Calculations with r2SCAN+rVV10 in the unnamed plane-wave code give the maximum atomic spin moment and gap between filled and empty levels shown here. The set holds 15 point defects in crystals that contain oxygen. The structures were relaxed beforehand with r2SCAN, a different method.

| crystal | crystal structure | defect | max. spin moment of an atom (μB) | gap between filled and empty levels (eV) |
|---|---|---|---|---|
| Ba2LaRuO6 | P-1 | Ir-doped, cell of 40 atoms | 1.811 | 0.09 |
| Zn4SiSnO8 | F-43m | P-doped, cell of 56 atoms | 0.263 | 0.00 |
| Ga2O3 | C2/m | Ga vacancy (6-fold site), cell of 29 atoms | 0.684 | 0.47 |
| MnNiO3 | R-3 | Mn vacancy, cell of 39 atoms | 2.435 | 0.00 |
| LiNbO3 | R3c | Y-doped, cell of 40 atoms | 0.739 | 0.82 |
| LiLa2FeO6 | R-3 | Fe vacancy, cell of 39 atoms | 2.448 | 0.67 |
| Ni2SiO4 | spinel | Se-doped, cell of 28 atoms | 1.701 | 0.79 |
| Nb2Cu3O8 | P-1 | F-doped, cell of 26 atoms | 0.669 | 0.00 |
| LuAsO4 | I4_1/amd | Lu vacancy, cell of 47 atoms | 0.251 | 0.00 |
| CaGe2O5 | Pbam | B-doped, cell of 32 atoms | 0.449 | 0.90 |
| Ge2SnO6 | C2/c | Ga-doped, cell of 36 atoms | 0.244 | 0.00 |
| CrPb2O5 | C2/m | H interstitial, cell of 33 atoms | 0.702 | 0.70 |
| CrFeO3 | R-3 | Co-doped, cell of 40 atoms | 3.766 | 0.00 |
| LiCoO2 | R-3m | F interstitial, cell of 29 atoms | 0.397 | 1.00 |
| CaV2O5 | Pmmn | Fe-doped, cell of 32 atoms | 3.736 | 0.08 |

A similar maximum atomic spin moment does not mean a similar gap between filled and empty levels. The Mn vacancy in MnNiO3 and the Fe vacancy in LiLa2FeO6 show this: 2.435 μB and 2.448 μB, but 0.00 eV and 0.67 eV. Compare maximum atomic spin moment with gap between filled and empty levels. No clear pattern emerges in this table. A mean gap between filled and empty levels of 0.83 eV holds for the 3 crystals that contain lithium. The remaining crystals average 0.25 eV.